Mean nearest-neighbour distance and density of crystals that contain nitrogen from calculation

Calculations with PET-MAD-S 1.6 in UPET supplied the mean nearest-neighbour distance and density shown here for 14 crystals that contain nitrogen.

```
crystal             mean nearest-neighbour distance (Å)  density (g/cm³)
ThN (rock salt)                                    2.56            12.14
Ga3In2As3N2 (Imm2)                                 2.29             5.89
ZrHf5N6 (C2/m)                                     2.25            12.61
Zr2TiN3 (P-3m1)                                    2.23             6.68
ZrNbMo2N4 (Cmmm)                                   2.20             8.31
ZrMo3N4 (P-3m1)                                    2.19             8.55
Nb3VN4 (R-3m)                                      2.16             7.81
Y3GaN4 (P-43m)                                     2.11             4.97
GaAlN2 (I-42d)                                     1.91             4.75
Al2GaN3 (Pm)                                       1.90             4.26
Zr3Si3N8 (P-6)                                     1.83             4.11
Al3In2BN6 (Cm)                                     1.83             5.03
Al2In3BN6 (P31m)                                   1.82             5.70
BaSi6N8 (Imm2)                                     1.78             3.87
```

Density and mean nearest-neighbour distance tend to rise together here: where the density is higher, the mean nearest-neighbour distance is usually larger too. For ZrMo3N4 (density 8.55 g/cm³, mean nearest-neighbour distance 2.19 Å) and Ga3In2As3N2 (density 5.89 g/cm³, mean nearest-neighbour distance 2.29 Å), the tendency fails: the higher density belongs to ZrMo3N4, yet its mean nearest-neighbour distance is smaller. ThN has the largest mean nearest-neighbour distance in the table, at 2.56 Å, and BaSi6N8 the smallest, at 1.78 Å.